The density of states near the Fermi level, mean nearest-neighbour distance and work function given below for 9 films with (010) faces were obtained from PBEsol calculations performed with VASP.

```
crystal         crystal structure                     film  DOS within 0.2 eV of the Fermi level (states/eV per atom)  mean nearest-neighbour distance (Å)  work function (eV)
Pd3P(010)                    Pnma                   11.1 Å                                                       0.35                                 2.31               4.546
PtSi(010)                    Pnma                    7.2 Å                                                       0.37                                 2.37               4.941
GaAlSb2(010)                   Cm                   11.0 Å                                                       0.38                                 2.79               4.318
Ti2SiGe(010)                 Cmmm                    4.3 Å                                                       0.52                                 2.61               3.709
Al4RuMo(010)                 Cmmm                   16.9 Å                                                       0.64                                 2.58               3.841
TaAl2Pt(010)               Pmc2_1                   11.3 Å                                                       0.78                                 2.64               4.087
NbMo2(010)                   Fmmm                    4.5 Å                                                       1.05                                 2.58               4.530
Ti5Co2Ni3(010)                  –  10 Å, Co at the surface                                                       1.09                                 2.40               4.336
NaO2(010)                    Pnnm                    8.3 Å                                                       1.16                                 1.66               4.812
```

Crystals with a larger work function generally have a smaller mean nearest-neighbour distance, although the trend is not without exceptions. GaAlSb2(010) and Ti2SiGe(010) provide a counterexample. The work function of GaAlSb2(010) is larger (4.318 eV against 3.709 eV), but the mean nearest-neighbour distance of GaAlSb2(010) is larger (2.79 Å against 2.61 Å). Averaged over the 3 crystals that contain aluminium, the work function is 4.082 eV. For the other crystals the average is 4.479 eV.